Calculated band gap, mean nearest-neighbour distance and density for crystals of three elements

Logged here are 17 crystals of three elements with their band gap, mean nearest-neighbour distance and density, computed at the r2SCAN level using VASP. The column of mean atomic mass comes from the chemical formula, not from the calculations.

| crystal | mean atomic mass (u) | band gap (eV) | mean nearest-neighbour distance (Å) | density (g/cm³) |
|---|---|---|---|---|
| LiAlSe2 (I-42d) | 48 | 3.5 | 2.43 | 3.44 |
| Y3CCl5 (P-62m) | 51 | 1.3 | 2.69 | 3.57 |
| Al5GaSb6 (Pmm2) | 78 | 1.3 | 2.67 | 4.39 |
| Si5Ge4Sn3 (P31m) | 66 | 0.0 | 2.47 | 4.46 |
| AlGa2As3 (Cc) | 65 | 1.4 | 2.45 | 4.75 |
| AlCuTe2 (P-4m2) | 86 | 1.1 | 2.59 | 5.25 |
| MnCdSe2 (P-3m1) | 81 | 0.7 | 2.77 | 6.20 |
| ZnInGe (half-Heusler) | 84 | 0.0 | 2.79 | 6.26 |
| ZnGeTe2 (P4/mmm) | 98 | 0.0 | 2.91 | 6.56 |
| AlIn7N8 (P-42m) | 59 | 0.3 | 2.08 | 6.57 |
| PbSeS (Ima2) | 106 | 0.2 | 2.51 | 6.89 |
| SnPbTe2 (Pmma) | 145 | 0.0 | 3.23 | 7.05 |
| Ag2Sb8O21 (C2/m) | 49 | 0.0 | 2.01 | 7.08 |
| HfTiO4 (I4_1/a) | 48 | 3.6 | 1.90 | 7.62 |
| Pb2TeSe (P2/m) | 155 | 0.7 | 3.15 | 8.02 |
| InNiCu (P3m1) | 79 | 0.0 | 2.57 | 9.25 |
| In3Pd12Pb (Im-3m) | 114 | 0.0 | 2.83 | 11.65 |

Mean nearest-neighbour distance and mean atomic mass broadly go together here: a larger mean nearest-neighbour distance usually comes with a higher mean atomic mass. Compare Y3CCl5 and PbSeS. Although Y3CCl5 has the larger mean nearest-neighbour distance (2.69 Å, with 2.51 Å for PbSeS), its mean atomic mass is lower, at 51 u against 106 u.